**Crystals of space group P31c: maximum zone-centre phonon frequency without LO shift, minimum optical phonon frequency, band gap and lattice parameter a**

All values in the following table come from r2SCAN calculations in the unnamed code and give the maximum zone-centre phonon frequency without LO shift, minimum optical phonon frequency, band gap and lattice parameter a of 7 crystals of space group P31c.

```
crystal  max. phonon at Γ, no LO shift (cm⁻¹)  min. optical phonon at Γ (cm⁻¹)  band gap (eV)    a (Å)
Ge3Sb4                                 215.49                               25           0.00  11.2727
Ge3As4                                 273.81                               46           0.31  10.3849
Ge3P4                                  402.45                               61           0.63   9.9383
Si3As4                                 433.44                               59           0.62  10.1120
Sn3N4                                  772.58                               68           0.70   9.1091
Ge3N4                                  899.91                              118           2.77   8.2144
Si3N4                                 1037.14                              203           5.34   7.7523
```

The largest lattice parameter a in the table belongs to Ge3Sb4 (11.2727 Å), and the smallest to Si3N4 (7.7523 Å). There is no exception here: the crystal that comes first by minimum optical phonon frequency comes last by lattice parameter a, and so on down the list. A clean trend appears in the series Si3N4 7.7523 Å, Ge3N4 8.2144 Å, Sn3N4 9.1091 Å: as one element is exchanged for the next one down its group, the lattice parameter a goes up at each step.